Table 1 lists the formation energy, band gap and Young's modulus of 10 crystals of space group I-42d. I calculated all values with PBEsol in the unnamed code.

| crystal | formation energy (eV/atom) | band gap (eV) | Young's modulus (GPa) |
|---|---|---|---|
| In2SnTe | -0.10 | 0.00 | 40.7 |
| Ga2SbP | -0.24 | 0.78 | 101.5 |
| InAuTe2 | -0.17 | 0.00 | 43.2 |
| ZnGeAs2 | -0.13 | 0.15 | 100.7 |
| Ga2GeTe | -0.16 | 0.24 | 75.8 |
| TlAgSe2 | -0.15 | 0.00 | 35.5 |
| TaNbGa2O8 | -2.38 | 2.12 | 140.6 |
| Mg2ZrO4 | -2.88 | 3.62 | 72.6 |
| Hf2InPt2Sb | -0.91 | 0.89 | 173.0 |
| BeGeN2 | -0.74 | 3.12 | 351.8 |

On the whole, the formation energy falls as the band gap rises: where the band gap is larger, the formation energy is mostly lower. The trend breaks down for ZnGeAs2 relative to InAuTe2. Its band gap is larger, at 0.15 eV against 0.00 eV, but its formation energy is higher, at -0.13 eV/atom against -0.17 eV/atom. In this set, the formation energy is highest for In2SnTe and lowest for Mg2ZrO4, at -0.10 eV/atom and -2.88 eV/atom respectively.